### Table of maximum atomic spin moment, defect formation energy and gap between filled and empty levels for point defects in crystals that contain oxygen

For 12 point defects in crystals that contain oxygen, the table gives maximum atomic spin moment, defect formation energy and gap between filled and empty levels as calculated with r2SCAN in the unnamed plane-wave code.

| crystal | crystal structure | defect | max. spin moment of an atom (μB) | defect formation energy (eV) | gap between filled and empty levels (eV) |
|---|---|---|---|---|---|
| Li2PNO2 | Cmc2_1 | N interstitial, cell of 49 atoms | 0.210 | 4.409 | 1.5 |
| LuAsO4 | I4_1/amd | Lu vacancy, cell of 47 atoms | 0.251 | 17.378 | 0.0 |
| ZnSiO3 | R-3 | Zn-on-Si antisite, cell of 40 atoms | 0.254 | 7.593 | 0.5 |
| MgZnO2 | P-4m2 | Mg vacancy, cell of 63 atoms | 0.310 | 8.979 | 0.0 |
| Zn2CdO3 | Cmc2_1 | Cd vacancy, cell of 23 atoms | 0.483 | 5.000 | 0.0 |
| ZrHf3O8 | Pmm2 | Hf vacancy (site 1 of 2), cell of 23 atoms | 0.752 | 17.030 | 0.8 |
| SrRuTeO6 | P312 | Te interstitial, cell of 28 atoms | 1.241 | 4.098 | 0.2 |
| NiWO4 | P2/c | Ni vacancy, cell of 23 atoms | 1.423 | 4.817 | 0.0 |
| MgMnTeO6 | P312 | Mn interstitial, cell of 28 atoms | 2.569 | -0.123 | 0.0 |
| Al2CoO4 | spinel | Co vacancy, cell of 55 atoms | 2.592 | 3.600 | 0.0 |
| BiFeO3 | R3c | Bi-on-Fe antisite, cell of 30 atoms | 3.766 | 3.270 | 0.9 |
| MnHO2 | P2_1/c | O vacancy (3-fold site), cell of 31 atoms | 3.782 | 3.854 | 0.9 |

Of all entries, the Lu vacancy in LuAsO4 has the highest defect formation energy (17.378 eV) and the Mn interstitial in MgMnTeO6 the lowest (-0.123 eV). Defect formation energy and maximum atomic spin moment tend to move in opposite directions, a higher defect formation energy mostly paired with a smaller maximum atomic spin moment.

Exceptions exist. For the Hf vacancy in ZrHf3O8, the defect formation energy is 17.030 eV and the maximum atomic spin moment 0.752 μB, for the N interstitial in Li2PNO2 they are 4.409 eV and 0.210 μB, so the defect formation energy of the Hf vacancy in ZrHf3O8 is higher while its maximum atomic spin moment is larger. The O vacancy in MnHO2 and the Mn interstitial in MgMnTeO6 also run against the tendency, since the defect formation energy is higher for the O vacancy in MnHO2 (3.854 eV against -0.123 eV) but the maximum atomic spin moment of the O vacancy in MnHO2 (3.782 μB) is larger than that of the Mn interstitial in MgMnTeO6 (2.569 μB).

All defects are neutral. Their energies assume that atoms are exchanged with the pure elements.